## Crystals of the Cu3Au type: lattice parameter a, density and minimum optical phonon frequency

The following table gives calculated values for the lattice parameter a, density and minimum optical phonon frequency of 11 crystals of the Cu3Au type. All values come from MACE-MPA-0 calculations performed in MACE.

<table>
<tr><th>crystal</th><th>a (Å)</th><th>density (g/cm³)</th><th>min. optical phonon at Γ (cm⁻¹)</th></tr>
<tr><td>GdSn3</td><td>4.72</td><td>8.09</td><td>62</td></tr>
<tr><td>YSn3</td><td>4.72</td><td>7.01</td><td>63</td></tr>
<tr><td>Ag3Ru</td><td>4.09</td><td>10.32</td><td>105</td></tr>
<tr><td>CrAl3</td><td>3.89</td><td>3.74</td><td>174</td></tr>
<tr><td>NiW3</td><td>3.88</td><td>17.34</td><td>96</td></tr>
<tr><td>Co3Au</td><td>3.70</td><td>12.23</td><td>65</td></tr>
<tr><td>GaCu3</td><td>3.70</td><td>8.53</td><td>139</td></tr>
<tr><td>TaFe3</td><td>3.69</td><td>11.48</td><td>117</td></tr>
<tr><td>Co3Ru</td><td>3.61</td><td>9.83</td><td>135</td></tr>
<tr><td>MnNi3</td><td>3.58</td><td>8.38</td><td>192</td></tr>
<tr><td>CoNi3</td><td>3.53</td><td>8.91</td><td>188</td></tr>
</table>

For the 3 crystals that contain cobalt, the lattice parameter a averages 3.61 Å. The other crystals have a mean value of 4.03 Å. A higher minimum optical phonon frequency is usually accompanied by a smaller lattice parameter a in this table. An exception is CrAl3 compared with TaFe3. Its minimum optical phonon frequency is higher: 174 cm⁻¹ versus 117 cm⁻¹. Its lattice parameter a is larger: 3.89 Å versus 3.69 Å. The same irregularity appears in the comparison of Ag3Ru with Co3Au, where Ag3Ru combines the higher minimum optical phonon frequency (105 cm⁻¹, against 65 cm⁻¹) with a lattice parameter a that is larger (4.09 Å, against 3.70 Å).